The table lists 9 crystals of space group R3m. For each, it gives the elastic constant C12, Poisson's ratio and transverse speed of sound. The values were calculated with SevenNet-l3i5 in SevenNet 0.13.0.

```
crystal	C12 (GPa)	Poisson's ratio	transverse speed of sound (km/s)
Ge2SnPb	40	0.390	1.4
SiSn2Pb	33	0.367	1.4
Zn3Cd2Se2S3	46	0.354	2.0
InBSb2	24	0.351	1.6
Mg2Zn3O5	96	0.349	3.1
ZrNbC	115	0.344	2.8
HfVSiC	144	0.334	3.0
CaZrNi2Sb2	67	0.324	2.3
Si4PbC5	139	0.283	4.3
```

A higher transverse speed of sound generally went with a higher elastic constant C12. This was a tendency, not a strict rule. The tendency failed for InBSb2 and Ge2SnPb. InBSb2 had a higher transverse speed of sound (1.6 km/s against 1.4 km/s). But its elastic constant C12 of 24 GPa was lower than the 40 GPa of Ge2SnPb. HfVSiC had the highest elastic constant C12 in the table, 144 GPa. InBSb2 had the lowest, 24 GPa. Among the crystals that contain carbon, 3 in all, the elastic constant C12 averaged 133 GPa. The remaining crystals averaged 51 GPa.